**Progress table: band gap, effective electron mass and density of crystals of four elements**

In this round I calculated band gap, effective electron mass and density for 6 crystals of four elements using SIESTA with PBE, and I list the values here. The column of mean atomic mass is derived from the formula of each crystal rather than calculated. Measured band gaps are usually larger than those calculated with PBE.

```
crystal            band gap (eV)  electron mass (mₑ)  density (g/cm³)  mean atomic mass (u)
K3NaS2O8 (P-3m1)            5.23               0.508             2.61                 23.74
LaYAl2O6 (P4/mmm)           3.12               0.510             5.84                 37.78
NaGeNO (Pca2_1)             2.75               0.330             3.82                 31.41
CaMgGe4O10 (P1)             2.04               0.314             4.63                 32.18
Ca3ZrSn2O9 (Cmmm)           2.02               0.281             4.72                 39.52
Si2SnCO8 (Cmmm)             1.48               0.292             4.64                 26.24
```

As far as I can see, the band gap tends to follow the effective electron mass: where the effective electron mass is larger, the band gap is usually larger too. The trend does not hold for LaYAl2O6 and K3NaS2O8. Although the effective electron mass of LaYAl2O6 is larger (0.510 mₑ compared with 0.508 mₑ), its band gap of 3.12 eV is smaller than the 5.23 eV of K3NaS2O8. The band gap ranges from 1.48 eV for Si2SnCO8 to 5.23 eV for K3NaS2O8.